### Results for crystals of space group Fm-3m: bulk modulus and maximum zone-centre phonon frequency without LO shift

For 13 crystals of space group Fm-3m, the bulk modulus and maximum zone-centre phonon frequency without LO shift were calculated with PBE, using VASP 6.6.1. The values are collected below.

| crystal | bulk modulus (GPa) | max. phonon at Γ, no LO shift (cm⁻¹) |
|---|---|---|
| Ta3Nb | 191.69 | 182 |
| ZrZn3 | 97.35 | 203 |
| NbW3 | 270.97 | 240 |
| Li6CdCl8 | 26.96 | 371 |
| Cs2PbF6 | 11.69 | 466 |
| Ba2ZnSeO6 | 115.19 | 581 |
| TiSnPb2O6 | 158.74 | 764 |
| SrTi2PbO6 | 170.98 | 781 |
| K2TaBiO6 | 133.05 | 785 |
| Rb2TaNbO6 | 177.31 | 816 |
| NaLaTi2O6 | 180.06 | 838 |
| K2TaSbO6 | 168.89 | 838 |
| FePb2H6 | 52.83 | 1605 |

The maximum zone-centre phonon frequency without LO shift is highest for FePb2H6 (1605 cm⁻¹) and lowest for Ta3Nb (182 cm⁻¹). In this table the maximum zone-centre phonon frequency without LO shift and the bulk modulus show no clear relation. The 4 crystals that contain lead have a mean maximum zone-centre phonon frequency without LO shift of 904 cm⁻¹, the others one of 539 cm⁻¹.